**Computed mean nearest-neighbour distance, formation energy and density of states near the Fermi level of selected crystals of space group I4/mmm**

Using Quantum ESPRESSO 7.5 at the PBE level, we calculated the mean nearest-neighbour distance, formation energy and density of states near the Fermi level of 11 crystals of space group I4/mmm. The values are listed below.

| crystal | mean nearest-neighbour distance (Å) | formation energy (eV/atom) | DOS within 0.2 eV of the Fermi level (states/eV per atom) |
|---|---|---|---|
| Bi2TeO2 | 2.587 | -0.8525 | 0.05 |
| Pt2Si | 2.487 | -0.7146 | 0.25 |
| MnAl4Pt | 2.541 | -0.4505 | 0.39 |
| SrPd2As2 | 2.739 | -0.7527 | 0.41 |
| Al3In | 2.977 | 0.1536 | 0.42 |
| YNi2B2C | 1.861 | -0.5373 | 0.50 |
| RbLaBi | 3.596 | -0.5450 | 0.63 |
| HfTi2Si2 | 2.529 | -0.6170 | 0.68 |
| Ti2Ag | 2.844 | -0.0696 | 0.72 |
| MnNi4Ag3 | 2.665 | 0.2194 | 1.00 |
| Co2NiPt | 2.567 | -0.0636 | 1.12 |

For this set of crystals, the mean nearest-neighbour distance neither rises nor falls consistently with the formation energy. A similar formation energy does not imply a similar mean nearest-neighbour distance. For YNi2B2C and RbLaBi the formation energies are -0.5373 eV/atom and -0.5450 eV/atom, whereas the mean nearest-neighbour distances are 1.861 Å and 3.596 Å.